The defect formation energy and density of states near the Fermi level of point defects in crystals that contain tellurium from calculation

Below are the defect formation energy and density of states near the Fermi level of 11 point defects in crystals that contain tellurium, all calculated with PBEsol using VASP.

| crystal | crystal structure | defect | defect formation energy (eV) | DOS within 0.4 eV of the Fermi level (states/eV per atom) |
|---|---|---|---|---|
| Sc6GaTe2 | P-62m | Te-on-Sc antisite (12-fold site), cell of 27 atoms | 0.1 | 1.0 |
| Nb5Te4 | I4/m | Te vacancy, cell of 26 atoms | 3.3 | 0.7 |
| NiTe | NiAs type | Te-on-Ni antisite, +0.5% biaxial strain in the (0001) plane, cell of 32 atoms | 2.7 | 0.6 |
| ZrTaTe2Se2 | P2/m | Zr-on-Se antisite, cell of 24 atoms | 1.7 | 0.5 |
| MnTe | NiAs type | Te vacancy, cell of 35 atoms | 2.1 | 0.5 |
| PdTe2 | CdI2 type | O interstitial, cell of 28 atoms | 0.1 | 0.4 |
| InTe | rock salt | Te-on-In antisite, cell of 32 atoms | 0.3 | 0.4 |
| Mo4Te6SeS | – | Te-on-Mo antisite (next to 2 Mo, 1 Se and 5 Te), sheet, cell of 24 atoms | 2.8 | 0.4 |
| ScTaGe2Te2 | P4mm | Te-on-Ge antisite, cell of 24 atoms | 0.8 | 0.3 |
| Pt2TeSe2S | Cm | Te vacancy, cell of 35 atoms | 1.9 | 0.3 |
| AlCuTe2 | P-3m1 | Cu-on-Te antisite, cell of 36 atoms | 0.8 | 0.2 |

At the top of the density of states near the Fermi level range is the Te-on-Sc antisite in Sc6GaTe2 with 1.0 states/eV per atom, and at the bottom is the Cu-on-Te antisite in AlCuTe2 with 0.2 states/eV per atom. In this table, the density of states near the Fermi level and the defect formation energy show no clear relation. All defects here are neutral. Their energies refer to atoms exchanged with the pure elements.